The table lists bulk modulus, minimum direct gap and Young's modulus for 8 crystals of three elements. We compute all values with PBE in the unnamed plane-wave code.

```
crystal    structure  bulk modulus (GPa)  minimum direct gap (eV)  Young's modulus (GPa)
Zr3HfO8         Immm                 199                      3.6                    245
Sc4Ti3O12        R-3                 182                      2.7                    250
Zr3HfO8         C222                 174                      4.0                    116
MgCo2O4         Pmmn                 157                      0.6                    118
TaAgO3         Fd-3m                 127                      1.6                    154
Y4P3F3          P2/m                  71                      0.2                     65
ZnCdP4          F222                  51                      1.6                     77
Cd2TeSe         P3m1                  39                      0.2                     36
```

Averaged over the 5 crystals that contain oxygen, the minimum direct gap is 2.5 eV, against 0.7 eV for the rest. We see a general tendency for a higher bulk modulus to go with a larger minimum direct gap. MgCo2O4 and ZnCdP4 do not fit the tendency. With the higher bulk modulus (157 GPa against 51 GPa), MgCo2O4 still has the smaller minimum direct gap (0.6 eV against 1.6 eV).